**Table of Poisson's ratio, estimated Vickers hardness and Debye temperature for crystals that contain arsenic**

For 9 crystals that contain arsenic, the Poisson's ratio, estimated Vickers hardness and Debye temperature were calculated with PBE+D3(BJ) in VASP. The results are listed in the table below.

| crystal | Poisson's ratio | estimated Vickers hardness (GPa) | elastic Debye temperature (K) |
|---|---|---|---|
| Al4As3P (Cm) | 0.2686 | 6 | 414 |
| InAs (zinc blende) | 0.3007 | 4 | 230 |
| Al4Sb3As (P-43m) | 0.2712 | 5 | 303 |
| Al2SbAs (P-4m2) | 0.2701 | 5 | 325 |
| Al3SbAs2 (I-4m2) | 0.2700 | 5 | 342 |
| Al3As2P (I-4m2) | 0.2696 | 6 | 425 |
| GaAs (wurtzite) | 0.2452 | 6 | 329 |
| Al2SbAs (P3m1) | 0.2748 | 5 | 319 |
| GaAs (zinc blende) | 0.2431 | 6 | 329 |

In most of the table, where the Poisson's ratio is higher, the estimated Vickers hardness is lower. No crystal in the table exceeds the Poisson's ratio of InAs, which is 0.3007, and none falls below that of GaAs (zinc blende), which is 0.2431.